For 13 crystals of space group C222, the minimum optical phonon frequency, Young's modulus, maximum zone-centre phonon frequency without LO shift and volume per atom were obtained from PET-MAD-S 1.6 calculations carried out with UPET, and the results are collected in the following table.

| crystal | min. optical phonon at Γ (cm⁻¹) | Young's modulus (GPa) | max. phonon at Γ, no LO shift (cm⁻¹) | volume per atom (Å³) |
|---|---|---|---|---|
| CuAgSn8 | 27.10 | 27.31 | 149 | 24.894 |
| In8CuAu | 27.79 | 27.77 | 164 | 23.765 |
| SiGeSn2 | 41.23 | 42.82 | 233 | 22.598 |
| In8CuAg3 | 30.15 | 39.02 | 182 | 21.751 |
| ZnGa8Pt | 18.07 | 43.88 | 233 | 18.494 |
| Ti2NbGe6 | 106.88 | 210.47 | 280 | 15.863 |
| Nb2WGe6 | 112.04 | 272.29 | 263 | 15.733 |
| Ta2WGe6 | 105.22 | 268.94 | 249 | 15.585 |
| HfNb3Si8 | 114.23 | 282.75 | 398 | 14.848 |
| HfTa2Si6 | 111.50 | 297.24 | 382 | 14.789 |
| Zr3HfO8 | 110.14 | 83.50 | 801 | 14.300 |
| Ta2MoSi6 | 131.29 | 342.09 | 415 | 13.874 |
| WMo2Si6 | 167.60 | 334.60 | 417 | 13.263 |

The extremes of the volume per atom in this set are CuAgSn8, at 24.894 Å³, and WMo2Si6, at 13.263 Å³, the former being the largest and the latter the smallest. As a rule, those crystals whose maximum zone-centre phonon frequency without LO shift is higher have a volume per atom that is smaller. Not every pair follows the trend. Ti2NbGe6, whose maximum zone-centre phonon frequency without LO shift is higher than that of Ta2WGe6 (280 cm⁻¹ versus 249 cm⁻¹), has a volume per atom of 15.863 Å³, which is larger than the 15.585 Å³ found for Ta2WGe6. Splitting the table into the 3 crystals that contain copper and the remainder gives mean volumes per atom of 23.470 Å³ and 15.935 Å³, respectively.